Films with (100) faces that contain oxygen and their calculated ionisation energy, electron affinity and minimum direct gap

The values in the table come from PW91 calculations in GPAW and give the ionisation energy, electron affinity and minimum direct gap of 6 films with (100) faces that contain oxygen. The calculations start from crystal structures relaxed with PBEsol.

| crystal | crystal structure | film | ionisation energy (eV) | electron affinity (eV) | minimum direct gap (eV) |
|---|---|---|---|---|---|
| SnO2(100) | P4_2/mnm | 11.9 Å | 8.120 | 6.597 | 1.52 |
| HfO2(100) | Pca2_1 | 10.4 Å | 7.202 | 3.021 | 4.18 |
| Ga2O3(100) | C2/m | 17.9 Å | 7.096 | 4.814 | 2.29 |
| Ti4SO7(100) | – | 12 Å, S at the surface | 6.932 | 5.548 | 1.66 |
| TiO2(100) | – | 12 Å, O at the surface | 6.066 | 4.474 | 1.89 |
| LiGaO2(100) | Pna2_1 | 5.4 Å | 5.973 | 2.554 | 3.42 |

- The electron affinity ranges from 2.554 eV for LiGaO2(100) to 6.597 eV for SnO2(100).
- The electron affinity and the minimum direct gap largely run against each other: a larger electron affinity usually comes with a smaller minimum direct gap.
- An exception is HfO2(100): its electron affinity of 3.021 eV is larger than that of LiGaO2(100) (2.554 eV), while its minimum direct gap of 4.18 eV is larger than that of LiGaO2(100) (3.42 eV).